**Calculated degree of spin polarisation near the Fermi level, lattice parameter a, maximum atomic spin moment and minimum optical phonon frequency for crystals with the cubic Laves structure**

For 12 crystals with the cubic Laves structure, we compute the degree of spin polarisation near the Fermi level, lattice parameter a, maximum atomic spin moment and minimum optical phonon frequency with PBEsol, using the unnamed plane-wave code, and collect the results in the table below.

| crystal | degree of spin polarisation (%) | a (Å) | max. spin moment of an atom (μB) | min. optical phonon at Γ (cm⁻¹) |
|---|---|---|---|---|
| MnCo2 | 55.4 | 6.535 | 3.345 | 146.55 |
| LuCo2 | 53.7 | 6.948 | 1.056 | 117.03 |
| ThFe2 | 53.4 | 7.243 | 1.673 | 109.95 |
| ZrMn2 | 35.8 | 6.926 | 0.776 | 140.05 |
| LuMn2 | 33.1 | 7.005 | 0.271 | 101.76 |
| ScCo2 | 27.0 | 6.775 | 0.841 | 159.66 |
| TiZn2 | 24.7 | 7.025 | 0.805 | 92.95 |
| LuFe2 | 20.9 | 7.004 | 1.624 | 143.64 |
| Co2Mo | 17.5 | 6.534 | 0.529 | 38.71 |
| ScFe2 | 16.9 | 6.841 | 1.560 | 195.74 |
| ZrFe2 | 14.9 | 6.921 | 1.730 | 167.31 |
| MgRu2 | 3.8 | 7.206 | 0.396 | -90.32 |

Of all the crystals here, ScFe2 shows the highest minimum optical phonon frequency, at 195.74 cm⁻¹, while MgRu2 shows the lowest minimum optical phonon frequency, at -90.32 cm⁻¹. Most crystals follow one pattern here: the higher the minimum optical phonon frequency, the larger the maximum atomic spin moment. ScCo2 does not follow this trend. Its minimum optical phonon frequency is higher than that of ThFe2 (159.66 cm⁻¹ against 109.95 cm⁻¹), but its maximum atomic spin moment is smaller (0.841 μB against 1.673 μB).

A minus sign in front of a phonon frequency in this table marks an imaginary frequency, and this means the structure is not stable in this form.